The table that follows gathers 12 germanium-doped crystals together with their change in volume per atom, substitution energy and distance to the site's neighbours. The values are not measured but calculated, with r2SCAN as implemented in the unnamed plane-wave code.

```
crystal     crystal structure                      defect  change in volume (%)  substitution energy (eV)  mean distance to neighbours (Å)
Al3GaO6                    R3  Ge-doped, cell of 40 atoms                   1.1                       3.5                            2.076
MgCu2SiSe4             Pmn2_1  Ge-doped, cell of 32 atoms                   0.8                       0.5                            2.390
GaAlP2                 Pmc2_1  Ge-doped, cell of 32 atoms                   0.9                       2.4                            2.421
Al2Ga4As5N                 Pm  Ge-doped, cell of 24 atoms                   0.5                       1.2                            2.427
Al7As5P2                  R3m  Ge-doped, cell of 42 atoms                   0.3                       2.2                            2.451
Cu2ZnSnS4               I-42m  Ge-doped, cell of 32 atoms                   2.3                       2.5                            2.580
CdS                  wurtzite  Ge-doped, cell of 36 atoms                   0.5                       2.0                            2.604
Cu3Sn                P6_3/mmc  Ge-doped, cell of 24 atoms                  -1.8                       0.1                            2.649
GaAgTe2                 I-42d  Ge-doped, cell of 32 atoms                   0.9                       1.5                            2.748
Nb3Si                   Pm-3n  Ge-doped, cell of 32 atoms                   0.4                       0.3                            2.880
GaTe                rock salt  Ge-doped, cell of 54 atoms                   0.2                       0.5                            2.949
AcN                  wurtzite  Ge-doped, cell of 48 atoms                   1.8                       2.8                            2.969
```

The substitution energy ranges from 0.1 eV for Ge-doped Cu3Sn to 3.5 eV for Ge-doped Al3GaO6. Looking down the table, I see that the crystals with a higher substitution energy mostly show a larger change in volume per atom too. I note an exception in Ge-doped Al7As5P2 and Ge-doped MgCu2SiSe4. Although Ge-doped Al7As5P2 has a higher substitution energy (2.2 eV) than Ge-doped MgCu2SiSe4 (0.5 eV), its change in volume per atom of 0.3 % is smaller than the 0.8 % found for Ge-doped MgCu2SiSe4.

I treat all defects as neutral, and I give their energies for atoms exchanged with the pure elements.